# Results for crystals of space group P4/mmm: Debye temperature and elastic constant C33

We calculated Debye temperature and elastic constant C33 for 19 crystals of space group P4/mmm with PBEsol. VASP 6.6.1 was used for all runs. The results are listed below.

| crystal | elastic Debye temperature (K) | C33 (GPa) |
|---|---|---|
| FePd | 416.9 | 293 |
| TiMo3 | 432.1 | 369 |
| CsRbF2 | 193.0 | 87 |
| In2CoNi | 320.9 | 189 |
| Mg2HfTiO6 | 590.7 | 371 |
| MnSn2 | 217.6 | 125 |
| TiNiSi4 | 655.7 | 269 |
| Sr2NbSnO6 | 513.6 | 277 |
| Zr2BC | 619.4 | 426 |
| CsSnI2Br | 132.1 | 49 |
| NbRu | 328.0 | 352 |
| K2PdF4 | 246.7 | 42 |
| RbHf2InO6 | 438.4 | 383 |
| TaNbB2 | 587.1 | 603 |
| Ta3Mo | 256.5 | 311 |
| InNi2Au | 317.9 | 208 |
| CoNi | 543.8 | 346 |
| AlCo2Ag | 408.8 | 199 |
| GaAlN2 | 890.3 | 398 |

Crystals with a higher elastic constant C33 mostly have a higher Debye temperature as well. The tendency does not hold for TiMo3 and TiNiSi4. Here TiMo3 has the higher elastic constant C33, 369 GPa against 269 GPa, but a lower Debye temperature, 432.1 K against 655.7 K. The same happens for NbRu and Sr2NbSnO6. Of the two, NbRu has the higher elastic constant C33 (352 GPa vs. 277 GPa). Its Debye temperature is still lower (328.0 K vs. 513.6 K). Averaged over the 3 crystals that contain niobium, the elastic constant C33 is 411 GPa. Over the remaining crystals it is 254 GPa.